## Mean nearest-neighbour distance and density in crystals that contain yttrium

For 10 crystals that contain yttrium, the mean nearest-neighbour distance and density were calculated with PBEsol using the unnamed plane-wave code, and the results are collected in the following table.

```
crystal  structure  mean nearest-neighbour distance (Å)  density (g/cm³)
YC2         I4/mmm                               1.6749              4.6
YN        P6_3/mmc                               2.3033              5.1
Y3NbO7        Cmcm                               2.0773              5.6
YN       rock salt                               2.4285              6.0
Y3InN        Pm-3m                               2.5775              6.1
LaY3N4       Pm-3m                               2.4834              6.3
LaYN2       P4/mmm                               2.5323              6.5
La3YN4       Pm-3m                               2.5793              6.8
YIn3C3    P6_3/mmc                               2.3043              7.0
LiYRhSb      F-43m                               2.8414              7.5
```

As a rule, though not without exceptions, the crystals whose mean nearest-neighbour distance is larger are also those whose density is higher. Not every pair follows this rule. With 2.5775 Å against 2.3043 Å, Y3InN has a larger mean nearest-neighbour distance than YIn3C3, but its density is lower: 6.1 g/cm³ compared with 7.0 g/cm³. Among the crystals in the table, LiYRhSb has the highest density, at 7.5 g/cm³, and YC2 the lowest, at 4.6 g/cm³. Little separates YN (P6_3/mmc) and YIn3C3 in mean nearest-neighbour distance (2.3033 Å and 2.3043 Å), but their density clearly differs, at 5.1 g/cm³ and 7.0 g/cm³ respectively.